Crystals that contain cadmium: volume per atom and density

For 10 crystals that contain cadmium, volume per atom and density were calculated with PBEsol using Quantum ESPRESSO. The results are given below. Mean atomic masses are obtained from the formulas, not from the calculations. Synthesizability is outside the scope of these calculations, and some of the crystals exist only on paper.

| crystal | structure | volume per atom (Å³) | density (g/cm³) | mean atomic mass (u) |
|---|---|---|---|---|
| Cr4CdFeS8 | F-43m | 17.89 | 4.2 | 45 |
| Mg2CdAsP | Pmm2 | 20.35 | 4.4 | 53 |
| Cs2CdS2O6 | R-3m | 17.40 | 4.7 | 49 |
| ZnCd2Se2S | Cm | 25.00 | 5.3 | 80 |
| MgZnCd2O4 | P-4m2 | 13.87 | 5.7 | 47 |
| Cd5Te4S | R3m | 32.34 | 5.7 | 110 |
| BeCd4Te5 | R3m | 31.88 | 5.7 | 110 |
| Cd3HgTe2Se2 | P3m1 | 31.39 | 6.3 | 119 |
| CdHg3Se2S2 | P3m1 | 27.00 | 7.2 | 117 |
| ZnCd | Fd-3m | 18.05 | 8.2 | 89 |

The largest value of volume per atom is found for Cd5Te4S, the smallest for MgZnCd2O4. The two values are 32.34 Å³ and 13.87 Å³. Crystals with a higher mean atomic mass mostly have a larger volume per atom as well. Cd3HgTe2Se2 and Cd5Te4S deviate from this tendency. Cd3HgTe2Se2 has the higher mean atomic mass of the two (119 u against 110 u), yet its volume per atom is smaller than that of Cd5Te4S (31.39 Å³ against 32.34 Å³). The 3 crystals that contain tellurium have a mean volume per atom of 31.87 Å³. The others have a mean of 19.94 Å³.